## Volume per atom, density of states near the Fermi level and formation energy of crystals that contain molybdenum

Here you find calculated volume per atom, density of states near the Fermi level and formation energy for 12 crystals that contain molybdenum. The method is PBE, and the program is Quantum ESPRESSO 7.5.

| crystal | structure | volume per atom (Å³) | DOS within 0.2 eV of the Fermi level (states/eV per atom) | formation energy (eV/atom) |
|---|---|---|---|---|
| Ag2ReMoO6 | R-3 | 11.89 | 0.290 | -1.175 |
| Sr2TiMoO6 | I4/m | 12.50 | 0.340 | -2.774 |
| MoP | P6_3/mmc | 14.52 | 0.446 | -0.661 |
| Ta3VMoC5 | R3m | 10.62 | 0.447 | -0.455 |
| NbW2Mo3 | Amm2 | 16.20 | 0.483 | -0.045 |
| W3Mo | Fm-3m | 16.04 | 0.520 | -0.005 |
| Zr3MoN4 | P-6m2 | 11.56 | 0.580 | -1.260 |
| Ti3MoSi4 | Pm | 14.68 | 0.608 | -0.640 |
| HfMoN2 | P4/nmm | 10.92 | 0.633 | -0.930 |
| WMo4 | I4/mmm | 16.24 | 0.941 | 0.344 |
| Ni2CuMo | P-6m2 | 12.56 | 0.956 | 0.094 |
| NbMo3 | Cu3Au type | 16.68 | 1.591 | 0.426 |

The volume per atom spans from 10.62 Å³ for Ta3VMoC5 to 16.68 Å³ for NbMo3. Compare the volume per atom and formation energy columns. Mostly, where the volume per atom is larger, the formation energy is higher too. Not all crystals follow it. Sr2TiMoO6 has a larger volume per atom than Ta3VMoC5, 12.50 Å³ versus 10.62 Å³. Its formation energy, however, is lower: -2.774 eV/atom versus -0.455 eV/atom. Keep in mind that some of these crystals exist only on paper. Calculations like these cannot tell whether all of them can be made.